**Table of mean nearest-neighbour distance and surface energy, films that contain thallium**

Calculations with PET-OMAD-S in UPET gave the mean nearest-neighbour distance and surface energy shown here. The set covers 10 films that contain thallium.

```
crystal          crystal structure    film  mean nearest-neighbour distance (Å)  surface energy (J/m²)
BaTl2(11-20)              P6_3/mmc   7.9 Å                               3.2773                  0.527
TlNi2Se2(101)               I4/mmm   3.7 Å                               2.4182                  0.482
GaTlAsP(11-20)                P3m1   8.2 Å                               2.4420                  0.369
TlCu2Se2(101)               I4/mmm  11.0 Å                               2.5510                  0.366
TlBiS2(11-20)                 R-3m   8.2 Å                               2.6955                  0.342
TlS(101)                    I4/mcm  10.2 Å                               2.6078                  0.323
AlTlSeS(11-20)                 R3m   5.5 Å                               2.4847                  0.303
VTlO3(010)                    Pbcm  21.9 Å                               1.8964                  0.219
ZnTl2GeSe4(100)              I-42m   7.9 Å                               2.5916                  0.179
TlMo3Te3(10-10)             P6_3/m   8.2 Å                               2.8072                  0.102
```

No clear trend links the mean nearest-neighbour distance to the surface energy here. Of all entries, BaTl2(11-20) shows the largest mean nearest-neighbour distance, 3.2773 Å. At the other end is VTlO3(010), with 1.8964 Å.